For 16 crystals of three elements, I give the densities of states near the Fermi level below. These are calculated values, obtained with LDA as implemented in GPAW 26.7.0. The geometries come from an earlier relaxation with PBEsol. The mean atomic mass is not a calculated result. It follows directly from the formula.

| crystal | DOS within 0.2 eV of the Fermi level (states/eV per atom) | mean atomic mass (u) |
|---|---|---|
| Ni3Ag3Sn2 (Pm) | 0.51 | 92.1 |
| MgCuSe2 (Pmn2_1) | 0.63 | 61.4 |
| Ta3Nb3Si2 (R32) | 1.15 | 109.7 |
| Ti2Co3Si4 (P-3m1) | 0.70 | 42.8 |
| Y2CuO4 (I4/mmm) | 0.10 | 43.6 |
| BaPd2Bi2 (P4/mmm) | 0.53 | 153.6 |
| Na6SeC (P-6m2) | 0.22 | 28.6 |
| AlAg6Sb (Pmm2) | 0.25 | 99.5 |
| CuAg5Sb2 (Pm) | 0.25 | 105.8 |
| Ga6CuIr (P-6m2) | 0.39 | 84.3 |
| HfMoS3 (P2_1/m) | 0.28 | 74.1 |
| VPtSi (half-Heusler) | 0.86 | 91.4 |
| BiSbSe3 (C2/m) | 0.10 | 113.5 |
| TiWO4 (I-4m2) | 0.30 | 49.3 |
| MgHgF3 (cubic perovskite) | 0.43 | 56.4 |
| NiIr3Si4 (R3) | 0.29 | 93.5 |

Averaged over the 4 crystals that contain silicon, the density of states near the Fermi level is 0.75 states/eV per atom, against 0.33 states/eV per atom for the rest. I find no clear link between the density of states near the Fermi level and the mean atomic mass for these crystals.